## Calculated distance to the site's neighbours and density of states near the Fermi level for point defects in crystals that contain molybdenum

The table below lists the distance to the site's neighbours and density of states near the Fermi level of 15 point defects in crystals that contain molybdenum, all calculated with r2SCAN in VASP.

```
crystal,crystal structure,defect,mean distance to neighbours (Å),DOS within 0.4 eV of the Fermi level (states/eV per atom)
TaMoSe4,–,"25% Bi, sheet",2.83,0.325
TiTaMo2Si8,C222,6.25% Ga,2.68,0.337
MoP,WC type,"Au-doped, cell of 36 atoms",2.55,0.360
TaW2MoN4,Amm2,12.5% C,2.20,0.390
HfMoN2,P-6m2,12.5% V,2.16,0.419
MoB2,P6/mmm,12.5% Nb,2.42,0.461
WMo,CsCl type,12.5% Nb,2.75,0.473
W3Mo,R-3m,"20% Cr, +1% biaxial strain in the (0001) plane",2.72,0.489
TaMoC2,P-6m2,11.1% Nb,2.28,0.506
NbMo2,P-3m1,11.1% Ta,2.78,0.526
GaMo2C,P6_3/mmc,25% W,2.12,0.542
Ta2W2Mo,R3m,"Ag-doped, cell of 35 atoms",2.80,0.568
Mo5Si3,I4/mcm,5% V,2.50,0.610
TiMo7,Cmmm,14.3% Nb,2.75,0.620
HfMo2,cubic Laves,25% Sc,3.17,0.642
```

The distance to the site's neighbours does not follow the density of states near the Fermi level in any clear way in this set. Of all the entries, HfMo2 with 25% Sc shows the highest density of states near the Fermi level (0.642 states/eV per atom) and TaMoSe4 with 25% Bi the lowest (0.325 states/eV per atom).